Calculated gap between filled and empty levels, maximum atomic spin moment, maximum shift of a host atom and outward shift of the neighbours for a set of point defects in crystals that contain antimony

Calculations with VASP at the PBE level supply the gap between filled and empty levels, maximum atomic spin moment, maximum shift of a host atom and outward shift of the neighbours of the 6 point defects in crystals that contain antimony assembled in the table.

```
crystal      crystal structure                                                       defect  gap between filled and empty levels (eV)  max. spin moment of an atom (μB)  max. shift of a host atom (Å)  mean outward shift of neighbours (Å)
NaSbO3                   Fd-3m                                 Sb vacancy, cell of 39 atoms                                     0.213                               0.6                          0.522                                  0.28
AlGa3Sb2As2                R3m  As-on-Ga antisite (next to 3 As and 1 Sb), cell of 32 atoms                                     0.000                               0.0                          0.111                                  0.08
CsSb2S4                    P-1                                 Cs vacancy, cell of 27 atoms                                     0.330                               0.3                          0.671                                  0.06
Fe2NiPdSb12                P-1            Ni-on-Fe antisite (site 1 of 2), cell of 32 atoms                                     0.000                               0.0                          0.065                                  0.04
GaAlSb2                    R3m  Ga-on-Sb antisite (next to 3 Al and 1 Ga), cell of 28 atoms                                     0.000                               0.0                          0.218                                 −0.16
Al2SbAs                     Cm                   Sb vacancy (site 1 of 2), cell of 31 atoms                                     0.224                               0.1                          0.689                                 −0.21
```

The data suggest that the gap between filled and empty levels is generally larger in crystals whose maximum shift of a host atom is larger. One departure from the trend concerns the Sb vacancy in Al2SbAs and the Cs vacancy in CsSb2S4. Although the maximum shift of a host atom of the Sb vacancy in Al2SbAs is larger, at 0.689 Å compared with 0.671 Å, its gap between filled and empty levels is smaller, 0.224 eV against 0.330 eV.